# Effective electron mass and band gap in crystals that contain gallium, calculated values

This entry gives effective electron mass and band gap for 12 crystals that contain gallium. The values come from PBE calculations in GPAW. Structures were relaxed with PBEsol before these calculations. The column for mean atomic mass is not computed. It is taken from the chemical formula.

| crystal | electron mass (mₑ) | band gap (eV) | mean atomic mass (u) |
|---|---|---|---|
| Sc2Al3GaN6 (Cm) | 0.783 | 3.016 | 27.05 |
| Cs4Li2GaInCl12 (I4/mmm) | 0.650 | 0.927 | 57.77 |
| ScAlGa2S6 (R3) | 0.534 | 1.529 | 40.37 |
| Y2Sc6AlGaN10 (P1) | 0.275 | 0.389 | 34.22 |
| AlGa10InAs2P10 (P1) | 0.236 | 0.566 | 54.11 |
| Al2Ga3N5 (Imm2) | 0.229 | 2.688 | 33.32 |
| Sr2GaSbO6 (Fm-3m) | 0.197 | 1.116 | 46.27 |
| Y3Ga2InN6 (Cm) | 0.177 | 1.309 | 50.42 |
| AlGa2InP4 (Pm) | 0.149 | 1.264 | 50.64 |
| AlGa4InAs3P3 (P1) | 0.095 | 0.974 | 61.53 |
| Al3Ga4InAs8 (R3m) | 0.052 | 0.626 | 67.13 |
| Al3GaBi2SbP (Cm) | 0.033 | 0.364 | 90.17 |

For effective electron mass, the top value is 0.783 mₑ, for Sc2Al3GaN6. The bottom value is 0.033 mₑ, for Al3GaBi2SbP. The mean atomic mass mostly runs against the effective electron mass. A larger effective electron mass tends to mean a lower mean atomic mass. An example that breaks the trend is Cs4Li2GaInCl12, whose effective electron mass of 0.650 mₑ is larger than the 0.229 mₑ of Al2Ga3N5, but whose mean atomic mass of 57.77 u is higher than the 33.32 u of Al2Ga3N5. Makeability is not shown here. Some entries are crystals that exist only on paper.